This table gives the Young's modulus, transverse speed of sound and mean nearest-neighbour distance of 8 crystals of space group P1. The values are results of calculations with SevenNet-0 in SevenNet.

| crystal | Young's modulus (GPa) | transverse speed of sound (km/s) | mean nearest-neighbour distance (Å) |
|---|---|---|---|
| Ga5InAs5P | 66.8 | 2.261 | 2.4643 |
| TiSi2GeN4O2 | 141.1 | 4.131 | 1.7252 |
| SrCa3In2Pd4 | 39.9 | 1.567 | 2.8784 |
| Nb4As3P | 136.0 | 2.613 | 2.5800 |
| BaSr3In4O10 | 107.8 | 2.685 | 2.2026 |
| Na6Li2HfO6 | 86.0 | 2.997 | 2.1178 |
| Si2GeSn3S12 | 28.2 | 1.883 | 2.2449 |
| Zn4Sn4Sb2AsP5 | 48.0 | 1.900 | 2.4737 |

The Young's modulus reaches its maximum for TiSi2GeN4O2 and its minimum for Si2GeSn3S12. The two values are 141.1 GPa and 28.2 GPa. On the whole, the Young's modulus is higher where the transverse speed of sound is higher. This is a tendency, not a law. Not every pair follows this. Na6Li2HfO6 has a transverse speed of sound of 2.997 km/s, and Nb4As3P one of 2.613 km/s. The Young's modulus of Na6Li2HfO6 is lower, however, at 86.0 GPa compared with 136.0 GPa. Consider the 3 crystals that contain oxygen. Their mean Young's modulus is 111.6 GPa. The remaining crystals average 63.8 GPa.